### Calculated density and mean nearest-neighbour distance of crystals with the fluorite structure

For 10 crystals with the fluorite structure, the density and mean nearest-neighbour distance were calculated with PBEsol using VASP, and the results are given below. The column of mean atomic mass is derived from the formula alone and involves no calculation.

```
crystal,mean atomic mass (u),density (g/cm³),mean nearest-neighbour distance (Å)
CoW2,142.2,15.3,2.469
LuH2,59.0,9.6,2.149
HfS2,80.9,6.9,2.661
EuH2,51.3,6.2,2.370
TiBr2,69.2,5.0,2.822
SrI2,113.8,4.6,3.424
BaBr2,99.0,4.5,3.289
TiF2,28.6,4.3,2.207
MgF2,20.8,3.5,2.132
TiCl2,39.6,3.4,2.650
```

At 3.424 Å, the mean nearest-neighbour distance of SrI2 is the largest in the table. The smallest is that of MgF2, at 2.132 Å. Where the mean atomic mass is higher, the mean nearest-neighbour distance is mostly larger too. Compare CoW2 and TiBr2: the mean atomic mass is 142.2 u for CoW2 and 69.2 u for TiBr2, while the mean nearest-neighbour distance is 2.469 Å and 2.822 Å. So the crystal with the higher mean atomic mass here has the smaller mean nearest-neighbour distance. Replacing one element with the next heavier one of its group raises the mean nearest-neighbour distance each time: TiF2 2.207 Å, TiCl2 2.650 Å, TiBr2 2.822 Å.